Here we collect maximum atomic spin moment and gap between filled and empty levels of 9 arsenic-doped crystals, each value calculated with r2SCAN using VASP.

| crystal | crystal structure | defect | max. spin moment of an atom (μB) | gap between filled and empty levels (eV) |
|---|---|---|---|---|
| SrCaO2 | R-3m | As-doped, cell of 28 atoms | 0.35 | 0.37 |
| MnCN2 | R-3m | As-doped, cell of 32 atoms | 4.48 | 1.43 |
| In2O3 | R-3c | As-doped, cell of 40 atoms | 0.34 | 0.52 |
| Li3NbS4 | P-43m | As-doped, cell of 32 atoms | 0.33 | 0.00 |
| MgCdSeS | Pmm2 | As-doped, cell of 32 atoms | 0.32 | 0.59 |
| La3SO3 | R-3 | As-doped, cell of 28 atoms | 0.03 | 0.03 |
| Li2O | antifluorite | As-doped, cell of 48 atoms | 0.34 | 0.00 |
| Ni2SiO4 | spinel | As-doped, cell of 56 atoms | 1.67 | 0.72 |
| Ta2O5 | Cmmm | As-doped, cell of 28 atoms | 0.41 | 0.77 |

The maximum atomic spin moment spans from 0.03 μB for As-doped La3SO3 to 4.48 μB for As-doped MnCN2. The gap between filled and empty levels and the maximum atomic spin moment tend to rise together here: a larger gap between filled and empty levels usually comes with a larger maximum atomic spin moment. Not every pair follows the pattern. For As-doped MgCdSeS and As-doped Li2O, the gaps between filled and empty levels are 0.59 eV and 0.00 eV, so As-doped MgCdSeS has the larger gap between filled and empty levels, yet the maximum atomic spin moments are 0.32 μB and 0.34 μB, and the maximum atomic spin moment of As-doped MgCdSeS is the smaller one.